## Films that contain titanium: mean nearest-neighbour distance, work function and density of states near the Fermi level

The table lists mean nearest-neighbour distance, work function and density of states near the Fermi level for 12 films that contain titanium, calculated with PBEsol in VASP.

| crystal | crystal structure | film | mean nearest-neighbour distance (Å) | work function (eV) | DOS within 0.2 eV of the Fermi level (states/eV per atom) |
|---|---|---|---|---|---|
| Ti5MoN6(100) | C2/m | 13.4 Å | 2.0567 | 3.4 | 0.448 |
| ZrTi2N3(110) | I4/mmm | 8.7 Å | 2.0561 | 2.5 | 0.498 |
| Ti3CN2(10-10) | P-3m1 | 5.2 Å | 1.9233 | 3.8 | 0.508 |
| HfTiSi2(010) | Pmn2_1 | 6.6 Å | 2.4647 | 2.9 | 0.517 |
| Ti2VN3(001) | I4/mmm | 18.8 Å | 2.0287 | 3.2 | 0.524 |
| ZrTiN2(010) | C2/m | 7.8 Å | 2.0641 | 3.0 | 0.547 |
| TiSi(10-10) | NiAs type | 8.9 Å | 2.4959 | 4.4 | 0.633 |
| TiTaMoSi2Ge(100) | – | 8 Å, Ti at the surface | 2.6122 | 3.5 | 0.675 |
| TiNiSiGe(100) | Pmn2_1 | 5.8 Å | 2.4210 | 4.5 | 0.765 |
| TiPt(001) | Pmma | 19.3 Å | 2.7020 | 3.9 | 1.004 |
| TiMo(110) | CsCl type | 11.1 Å | 2.6497 | 4.7 | 1.358 |
| MgZr6Ti(111) | – | 10 Å, Ti at the surface | 2.9540 | 4.3 | 1.478 |

On the whole, density of states near the Fermi level follows work function: the larger the work function, the higher the density of states near the Fermi level, with exceptions. Compare Ti5MoN6(100) and HfTiSi2(010). Ti5MoN6(100) has a larger work function (3.4 eV vs 2.9 eV), but its density of states near the Fermi level is lower: 0.448 states/eV per atom vs 0.517 states/eV per atom.